**Table of density of states near the Fermi level, outward shift of the neighbours, defect formation energy and maximum shift of a host atom for point defects in crystals that contain cadmium**

For each of 7 point defects in crystals that contain cadmium, the table gives the density of states near the Fermi level, outward shift of the neighbours, defect formation energy and maximum shift of a host atom as calculated with PBEsol in VASP 6.6.1.

```
crystal	crystal structure	defect	DOS within 0.4 eV of the Fermi level (states/eV per atom)	mean outward shift of neighbours (Å)	defect formation energy (eV)	max. shift of a host atom (Å)
Al8CdCu3	Cmmm	Al vacancy (next to 6 Al, 1 Cd and 3 Cu), cell of 23 atoms	0.315	-0.235	0.8	2.24
Zr5CdPb3	P6_3/mcm	Cd vacancy, cell of 35 atoms	0.779	-0.114	0.9	0.17
Mg3CdCu8	P-4m2	Cu-on-Mg antisite (next to 12 Cu and 4 Mg), cell of 24 atoms	0.368	-0.037	0.9	0.12
MgCdAg2	Heusler	Mg-on-Cd antisite, cell of 32 atoms	0.279	-0.033	-0.3	0.03
CaLaCd2	Heusler	Ca-on-La antisite, cell of 32 atoms	0.703	-0.015	0.1	0.02
Li3Cd	Fm-3m	Li-on-Cd antisite, cell of 32 atoms	0.436	0.040	0.0	0.08
Cd3Se2S	P-3m1	S vacancy, cell of 23 atoms	0.144	0.078	2.0	0.09
```

- The maximum shift of a host atom is largest for the Al vacancy in Al8CdCu3 and smallest for the Ca-on-La antisite in CaLaCd2, at 2.24 Å and 0.02 Å respectively.
- A larger maximum shift of a host atom mostly goes with a smaller outward shift of the neighbours in these crystals.
- Counter to this, the S vacancy in Cd3Se2S combines a larger maximum shift of a host atom than the Mg-on-Cd antisite in MgCdAg2 (0.09 Å against 0.03 Å) with a larger outward shift of the neighbours (0.078 Å against −0.033 Å).

All defects are taken as neutral, and their energies are for atoms exchanged with the pure elements.